**Band gaps of crystals of two elements: calculated values**

The following table holds the band gaps of 13 crystals of two elements. The values come from calculations in VASP 6.6.1 with mBJ. Structural relaxation was done in advance, with r2SCAN+rVV10. The calculations do not determine the mean atomic mass, which the formula gives.

| crystal | band gap (eV) | mean atomic mass (u) |
|---|---|---|
| CS2 (rutile) | 3.499 | 25.4 |
| MgS (Cmcm) | 4.242 | 28.2 |
| MoO3 (P2_1/m) | 2.666 | 36.0 |
| ZnS (Cmcm) | 1.757 | 48.7 |
| Se2C (Pa-3) | 2.780 | 56.7 |
| Sn3O4 (P2_1/c) | 2.231 | 60.0 |
| SnO (Cmce) | 1.866 | 67.4 |
| GeSe (Pnma) | 1.161 | 75.8 |
| Pb3O4 (P2_1/c) | 2.500 | 97.9 |
| PbO (P4/nmm) | 2.348 | 111.6 |
| PbS (rock salt) | 1.107 | 119.6 |
| PbS (Cmcm) | 1.632 | 119.6 |
| PbSe (rock salt) | 0.909 | 143.1 |

Across the table, the mean atomic mass mostly decreases as the band gap increases. Compared with ZnS, Pb3O4 has a larger band gap (2.500 eV against 1.757 eV) but a mean atomic mass that is higher (97.9 u against 48.7 u). This pair runs against the tendency. In the table, the band gap of MgS (4.242 eV) is the largest, and that of PbSe (0.909 eV) the smallest.